This table summarises the effective hole mass, effective electron mass and band gap of 6 crystals that contain chlorine. The values are not measured but were calculated with LDA in PySCF 2.15.1. The crystal structures had been relaxed beforehand with rev-vdW-DF2. Unlike the other quantities, the mean atomic mass is not calculated but derived from the chemical formula.

```
crystal  structure  hole mass (mₑ)  mean atomic mass (u)  electron mass (mₑ)  band gap (eV)
CdSnCl4       C2/m            1.62                 62.15                0.61           2.70
CaSnCl4     P4/nmm            1.44                 50.10                0.60           2.70
BaSnCl4       R-3m            2.06                 66.31                0.71           3.48
PtBrCl          Cc            1.34                103.48                0.57           0.36
CdPbCl4       P2/m            1.35                 76.90                0.64           3.07
CaPbCl4     P4/nmm            1.77                 64.85                0.62           2.91
```

Within this set, the largest band gap belongs to BaSnCl4 (3.48 eV), while the smallest band gap is found for PtBrCl (0.36 eV). Crystals with a larger effective electron mass tend, on the whole, to have a larger band gap as well.